Calculated Debye temperature and density for crystals that contain sulfur

This file holds Debye temperature and density for 14 crystals that contain sulfur. The values come from PET-MAD-S 1.6+D3(BJ) calculations run in UPET.

\begin{tabular}{lrrr}
\hline
crystal & structure & elastic Debye temperature (K) & density (g/cm³) \\
\hline
MgS & rock salt & 591.7 & 2.70 \\
ZnAlBS4 & I-4 & 433.1 & 2.98 \\
Mg4TeSeS2 & Pm & 274.9 & 2.98 \\
CaCu2SiSeS3 & Cm & 259.9 & 3.89 \\
Ba5Sr3Zn4S12 & Pm & 292.6 & 4.40 \\
Ga2CdS4 & spinel & 300.7 & 4.54 \\
BeCdSeS & P3m1 & 282.0 & 4.68 \\
Zn2SeS & P-4m2 & 311.8 & 4.83 \\
La6Ag2SiGeS14 & P3 & 296.3 & 4.89 \\
In2CS & P3m1 & 291.5 & 5.51 \\
ZnCd3Te3S & R3m & 173.3 & 5.61 \\
AlAuSeS & Cc & 203.8 & 6.25 \\
Bi2Sb2Te2Se3S & Cm & 174.3 & 6.61 \\
Hg3SeS2 & R3 & 140.8 & 7.68 \\
\hline
\end{tabular}

As a rule of thumb, a higher Debye temperature comes with a lower density in this table. Some crystals do not follow it. Zn2SeS is an exception. Its Debye temperature is higher than that of Mg4TeSeS2 (311.8 K against 274.9 K). Yet its density is higher: 4.83 g/cm³ against 2.98 g/cm³. La6Ag2SiGeS14 and CaCu2SiSeS3 also break the trend. Debye temperature: 296.3 K for La6Ag2SiGeS14, 259.9 K for CaCu2SiSeS3. Density: 4.89 g/cm³ for La6Ag2SiGeS14, 3.89 g/cm³ for CaCu2SiSeS3. So La6Ag2SiGeS14 has the higher Debye temperature but the higher density. Hg3SeS2 has the highest density in the table, 7.68 g/cm³. MgS has the lowest density, 2.70 g/cm³.